Crystals that contain zinc: calculated formation energy, density of states near the Fermi level and density

Below are calculated values of the formation energy, density of states near the Fermi level and density for 8 crystals that contain zinc, obtained with PW91 in GPAW.

```json
[
  {"crystal": "LiZn2Ni", "structure": "Heusler", "formation energy (eV/atom)": -0.2563, "DOS within 0.2 eV of the Fermi level (states/eV per atom)": 0.40, "density (g/cm³)": 6.4},
  {"crystal": "SrZn2Ga2", "structure": "P4/nmm", "formation energy (eV/atom)": -0.3598, "DOS within 0.2 eV of the Fermi level (states/eV per atom)": 0.36, "density (g/cm³)": 5.7},
  {"crystal": "TiZn2Ni", "structure": "Heusler", "formation energy (eV/atom)": -0.2219, "DOS within 0.2 eV of the Fermi level (states/eV per atom)": 0.54, "density (g/cm³)": 7.3},
  {"crystal": "ZnSe", "structure": "rock salt", "formation energy (eV/atom)": -0.4191, "DOS within 0.2 eV of the Fermi level (states/eV per atom)": 0.29, "density (g/cm³)": 6.2},
  {"crystal": "BaZn2Ga2", "structure": "P4/nmm", "formation energy (eV/atom)": -0.3421, "DOS within 0.2 eV of the Fermi level (states/eV per atom)": 0.48, "density (g/cm³)": 6.0},
  {"crystal": "ZrZn2", "structure": "cubic Laves", "formation energy (eV/atom)": -0.2852, "DOS within 0.2 eV of the Fermi level (states/eV per atom)": 1.28, "density (g/cm³)": 7.3},
  {"crystal": "CaZn2Ga2", "structure": "P4/nmm", "formation energy (eV/atom)": -0.3473, "DOS within 0.2 eV of the Fermi level (states/eV per atom)": 0.33, "density (g/cm³)": 5.3},
  {"crystal": "ZnCd", "structure": "WC type", "formation energy (eV/atom)": 0.0920, "DOS within 0.2 eV of the Fermi level (states/eV per atom)": 0.27, "density (g/cm³)": 7.7}
]
```

At one end of the range sits ZnCd, whose density is 7.7 g/cm³, and at the other end sits CaZn2Ga2, with 5.3 g/cm³. The density tends to follow the formation energy, being higher for most crystals whose formation energy is higher. CaZn2Ga2 and ZnSe run against this tendency. Although the formation energy of CaZn2Ga2 is higher, -0.3473 eV/atom as against -0.4191 eV/atom, its density (5.3 g/cm³) is lower than that of ZnSe (6.2 g/cm³). For the 3 crystals that contain gallium, the mean density comes to 5.7 g/cm³, and for the rest it comes to 7.0 g/cm³.